For this part of the work we calculated the minimum direct gaps of 7 crystals of two elements, using rMS-RPBEl as implemented in VASP, and the results are collected in the table below. Structural relaxation had already been carried out with r2SCAN+D3(BJ) before these values were calculated. We list the mean atomic mass only for reference, since it follows from the chemical formula and not from the calculations.

```
crystal  structure  minimum direct gap (eV)  mean atomic mass (u)
InTe          R-3m                      0.5                 121.2
SiTe2         Ibam                      0.6                  94.4
AlTe          R-3m                      2.0                  77.3
AuCl3       P2_1/c                      1.6                  75.8
BTe           R-3m                      2.7                  69.2
SiSe2         Ibam                      2.4                  62.0
SiS2          Ibam                      3.7                  30.7
```

- Among these crystals, SiS2 has the largest minimum direct gap, at 3.7 eV, while InTe has the smallest, at 0.5 eV.
- There is a general tendency for the mean atomic mass to be lower where the minimum direct gap is larger, even if not every crystal follows it.
- This tendency does not hold everywhere. AlTe has a larger minimum direct gap than AuCl3 (2.0 eV against 1.6 eV), yet its mean atomic mass of 77.3 u is higher than the 75.8 u of AuCl3.
- For the rest of the table the mean minimum direct gap is 2.6 eV, whereas for the 4 crystals that contain tellurium it is 1.4 eV.